Crystals of space group P-3m1: band gaps

The following table gives the band gaps for 9 crystals of space group P-3m1. The values are results of G0W0@PBE calculations run in VASP 6.6.1. Prior to these calculations, the structures had been relaxed with LDA. The column for mean atomic mass requires no calculation, since it is determined by the chemical formula.

```
crystal	band gap (eV)	mean atomic mass (u)
La2O3	5.61	65
Mg2ZnO3	5.53	27
LaYO3	5.82	55
MgBe2As2	0.92	38
K2PdC2	2.11	42
ScGaCu2O4	2.41	38
ScInCu2O4	1.99	44
Y2O3	5.89	45
Mg5ZnO6	6.05	24
```

For the crystals considered here, the mean atomic mass and the band gap vary largely independently of each other. The band gap ranges from 0.92 eV for MgBe2As2 to 6.05 eV for Mg5ZnO6.